For 10 sheets that contain selenium, the mean nearest-neighbour distance, layer spacing and energy above the bulk below were calculated with CHGNet 0.3.0+D3(BJ) in the chgnet package.

| crystal | form | mean nearest-neighbour distance (Å) | layer spacing (Å) | energy above the bulk (J/m²) |
|---|---|---|---|---|
| GaIn3Se4 | 2 layers | 2.573 | 8.18 | 0.36 |
| GaInSe2 | 2 layers | 2.478 | 8.22 | 0.39 |
| Sb2Te2Se | 2 layers | 2.975 | 10.11 | 0.39 |
| GeSeS | 3 layers | 2.469 | 5.92 | 0.42 |
| HfSeS | 3 layers | 2.573 | 5.98 | 0.46 |
| BiSbSe3 | 2 layers | 2.797 | 9.16 | 0.47 |
| W2SeS3 | 2 layers | 2.429 | 6.30 | 0.51 |
| W2Se3S | 2 layers | 2.474 | 6.35 | 0.54 |
| WSeS | 2 layers | 2.455 | 6.22 | 0.56 |
| MoTeSe | 4 layers | 2.607 | 6.56 | 0.65 |

As a tendency, the layer spacing is larger where the mean nearest-neighbour distance is larger. HfSeS and W2Se3S go against it. Although the mean nearest-neighbour distance of HfSeS (2.573 Å) is larger than that of W2Se3S (2.474 Å), its layer spacing (5.98 Å) is smaller than the 6.35 Å of W2Se3S. Compare GeSeS with W2SeS3 as well. The mean nearest-neighbour distance of GeSeS is larger (2.469 Å versus 2.429 Å), while its layer spacing is smaller (5.92 Å versus 6.30 Å), which is another exception. The mean nearest-neighbour distance of GaInSe2, 2.478 Å, is close to that of W2Se3S, 2.474 Å. The layer spacing is not: 8.22 Å for GaInSe2, 6.35 Å for W2Se3S.